We calculated the bulk modulus, volume per atom and minimum optical phonon frequency of 20 crystals that contain phosphorus with PET-OMat-S+D3(BJ), using UPET 0.3.1. The values are collected below. Mean atomic masses come directly from the formulas, not from the calculations.

| crystal | bulk modulus (GPa) | mean atomic mass (u) | volume per atom (Å³) | min. optical phonon at Γ (cm⁻¹) |
|---|---|---|---|---|
| Al4AsP3 (R3m) | 83.9 | 34.5 | 20.85 | 64.28 |
| Al2PBrCl2 (P2/m) | 14.4 | 39.3 | 26.18 | 26.16 |
| Al3As2P (P6_3mc) | 77.8 | 43.6 | 21.90 | 45.15 |
| Al4As3P (R3m) | 76.2 | 45.5 | 22.11 | 57.35 |
| AlInP2 (P-4m2) | 76.4 | 50.9 | 22.69 | 90.11 |
| Al3SbAsP (Cm) | 69.8 | 51.4 | 23.76 | 50.29 |
| GaAsP2 (Cm) | 55.1 | 51.6 | 18.97 | 70.01 |
| Ga5InP6 (P3m1) | 77.4 | 54.1 | 21.07 | 40.57 |
| AlGa5As2P4 (Cm) | 77.1 | 54.1 | 21.03 | 61.38 |
| Ga2AsP (R3m) | 74.5 | 61.3 | 21.52 | 62.57 |
| CaMg2BiP (P3m1) | 48.8 | 65.7 | 24.78 | 102.31 |
| InBSbP (P3m1) | 71.4 | 69.6 | 21.56 | 63.51 |
| In3AsP2 (Pmm2) | 60.7 | 80.2 | 26.54 | 41.61 |
| In3AsP2 (Cc) | 60.6 | 80.2 | 26.52 | 43.34 |
| MgCdPb2P4 (I-4) | 53.0 | 84.4 | 26.38 | 45.49 |
| LuNiP (half-Heusler) | 139.2 | 88.2 | 16.05 | 219.54 |
| AlIn3Sb3P (R3m) | 49.4 | 96.0 | 30.90 | 38.47 |
| In7Sb3As3P (P1) | 48.9 | 101.8 | 30.71 | 44.26 |
| Cd4PTe2Br (Pmm2) | 32.1 | 102.0 | 32.21 | 25.30 |
| BiPTe2Se (R3m) | 45.1 | 114.8 | 27.24 | 48.16 |

Sorting by volume per atom roughly reverses the order by minimum optical phonon frequency: a larger volume per atom mostly goes with a lower minimum optical phonon frequency. Compare CaMg2BiP and Ga5InP6: the volume per atom of CaMg2BiP is larger (24.78 Å³ against 21.07 Å³), while its minimum optical phonon frequency of 102.31 cm⁻¹ is higher than the 40.57 cm⁻¹ of Ga5InP6. At the two ends of the minimum optical phonon frequency range are LuNiP, with 219.54 cm⁻¹, and Cd4PTe2Br, with 25.30 cm⁻¹.